Calculated effective electron mass and band gap are given for 13 crystals that contain germanium, using PBEsol as implemented in SIESTA 5.4.2. Geometry relaxation had been carried out with PBE before these calculations.

| crystal | electron mass (mₑ) | band gap (eV) |
|---|---|---|
| Zr6SiGeO16 (C2) | 1.536 | 3.862 |
| ZrHfSiGeO8 (I-4) | 1.429 | 3.864 |
| Si4GeC3O16 (C2) | 0.999 | 5.046 |
| Hf4SiGe3O16 (P-43m) | 0.727 | 4.791 |
| Hf5GeN8 (I-4) | 0.674 | 1.685 |
| SiGeC14 (Imm2) | 0.632 | 1.520 |
| ZrGe3Sn2O9 (P-3m1) | 0.454 | 1.875 |
| Si3Ge3N8 (P-6) | 0.373 | 2.817 |
| Si3Ge3N8 (C2) | 0.366 | 2.693 |
| ZrGe3O8 (P-4m2) | 0.365 | 1.932 |
| Ge2N2O (Cmc2_1) | 0.330 | 2.417 |
| SiGe4SnN8 (I-4) | 0.198 | 1.383 |
| Ge5SnN8 (R-3m) | 0.144 | 0.976 |

The data show a tendency for band gap to be larger where effective electron mass is larger. An exception is Hf5GeN8, whose effective electron mass of 0.674 mₑ exceeds that of Si3Ge3N8 (C2) (0.366 mₑ), yet whose band gap (1.685 eV) is smaller than that of Si3Ge3N8 (C2) (2.693 eV). A further exception is SiGeC14: its effective electron mass of 0.632 mₑ is larger than the 0.330 mₑ of Ge2N2O, yet its band gap of 1.520 eV is smaller than that of Ge2N2O (2.417 eV). The largest effective electron mass in the table belongs to Zr6SiGeO16 (1.536 mₑ), the smallest to Ge5SnN8 (0.144 mₑ). Crystals that contain nitrogen (6 in total) have a mean effective electron mass of 0.348 mₑ, against 0.877 mₑ for the others.

Band gaps calculated with PBEsol are usually smaller than measured ones.